## Crystals of space group F-43m and their Debye temperature, elastic constant C44 and Poisson's ratio

The table lists the Debye temperature, elastic constant C44 and Poisson's ratio of 14 crystals of space group F-43m. All values were calculated with PBEsol in the unnamed plane-wave code.

<table>
<tr><th>crystal</th><th>elastic Debye temperature (K)</th><th>C44 (GPa)</th><th>Poisson's ratio</th></tr>
<tr><td>SnTeS</td><td>131</td><td>7</td><td>0.40</td></tr>
<tr><td>TiAlCuW</td><td>296</td><td>67</td><td>0.38</td></tr>
<tr><td>TiNbMo2</td><td>348</td><td>45</td><td>0.37</td></tr>
<tr><td>Fe2CoPb</td><td>286</td><td>80</td><td>0.37</td></tr>
<tr><td>TiAlRuW</td><td>343</td><td>93</td><td>0.36</td></tr>
<tr><td>TiTaAlW</td><td>301</td><td>92</td><td>0.36</td></tr>
<tr><td>TiAlCuRh</td><td>385</td><td>94</td><td>0.36</td></tr>
<tr><td>ZrMnIrGe</td><td>352</td><td>69</td><td>0.34</td></tr>
<tr><td>Fe2CoSn</td><td>387</td><td>111</td><td>0.34</td></tr>
<tr><td>Fe2CoGe</td><td>462</td><td>138</td><td>0.33</td></tr>
<tr><td>TaVRuW</td><td>373</td><td>89</td><td>0.32</td></tr>
<tr><td>TiCu4Pt</td><td>382</td><td>75</td><td>0.32</td></tr>
<tr><td>TiMnIrGe</td><td>430</td><td>105</td><td>0.31</td></tr>
<tr><td>PtTeS</td><td>191</td><td>29</td><td>0.29</td></tr>
</table>

The range of the elastic constant C44 runs from 7 GPa for SnTeS to 138 GPa for Fe2CoGe. A higher elastic constant C44 usually means a higher Debye temperature in this table. The link is a tendency, not an exact one. Fe2CoPb and TiNbMo2 do not fit the tendency. Fe2CoPb has a higher elastic constant C44 (80 GPa, against 45 GPa for TiNbMo2). Its Debye temperature is lower all the same (286 K, against 348 K). Split the table into two groups. The 3 crystals that contain iron average 110 GPa in elastic constant C44. The rest average 70 GPa. The series Fe2CoGe 138 GPa, Fe2CoSn 111 GPa, Fe2CoPb 80 GPa replaces one element by the next one down its group. The elastic constant C44 goes down every time.

Calculations of this kind do not show whether all of these crystals can be made. Some of them exist only on paper.